Computed values: longitudinal speed of sound, elastic constant C33 and transverse speed of sound of crystals that contain germanium

Below you will find 12 crystals that contain germanium. Their longitudinal speed of sound, elastic constant C33 and transverse speed of sound were calculated with PET-OMAD-S, and UPET was the program used.

```
crystal             longitudinal speed of sound (km/s)  C33 (GPa)  transverse speed of sound (km/s)
Ge2B13 (R-3m)                                     8.69        283                               5.1
ZrSiGe4N8 (R3m)                                   8.11        454                               4.4
Si5Ge (P3m1)                                      7.18        165                               4.1
Nb3V3GaGe (R3)                                    5.40        222                               2.7
Cd2SiGeP4 (I-4)                                   5.34        100                               2.9
Li9Ge4 (P6_3/mmc)                                 4.77        105                               2.9
LiSiGe (R3m)                                      4.74         45                               3.0
MgGeAs2 (I-42d)                                   4.59         68                               2.4
Mg2SiGeSe6 (R3)                                   4.55         98                               2.4
GeSnSeS (R3m)                                     3.81         53                               2.2
GeSn (wurtzite)                                   3.79         91                               2.1
CdAg2GeTe4 (I-42m)                                3.30         57                               1.6
```

Looking down the column, ZrSiGe4N8 has the highest elastic constant C33 in the table (454 GPa), while LiSiGe has the lowest (45 GPa). As a general pattern, the longitudinal speed of sound tends to be higher where the elastic constant C33 is higher. Some crystals may not follow it. Exceptions do occur, such as GeSn compared with LiSiGe. With 91 GPa against 45 GPa, GeSn has the higher elastic constant C33, but its longitudinal speed of sound (3.79 km/s) is lower than that of LiSiGe (4.74 km/s).